For 10 crystals of space group Fm-3m that contain oxygen, the effective hole mass and lattice parameter a were computed at the LAK level with VASP 6.6.1. The table gives the results.

```
crystal	hole mass (mₑ)	a (Å)
Ca2ZrTiO6	1.3	8.02
Sr2ZrTiO6	1.3	8.11
Ca2TiPbO6	1.2	8.12
ScTaSn2O6	0.5	8.19
Sr2TiPbO6	1.2	8.21
Sr2SnPbO6	1.1	8.35
Ca2ZrPbO6	1.4	8.37
Ba2TiPbO6	1.2	8.38
Sr2HfPbO6	1.3	8.39
La2ScBiO6	0.6	8.59
```

The lattice parameter a spans from 8.02 Å for Ca2ZrTiO6 to 8.59 Å for La2ScBiO6. Across the table, the effective hole mass and the lattice parameter a vary without a clear connection. Going down the group in the series Ca2TiPbO6 8.12 Å, Sr2TiPbO6 8.21 Å, Ba2TiPbO6 8.38 Å, the lattice parameter a increases at every step.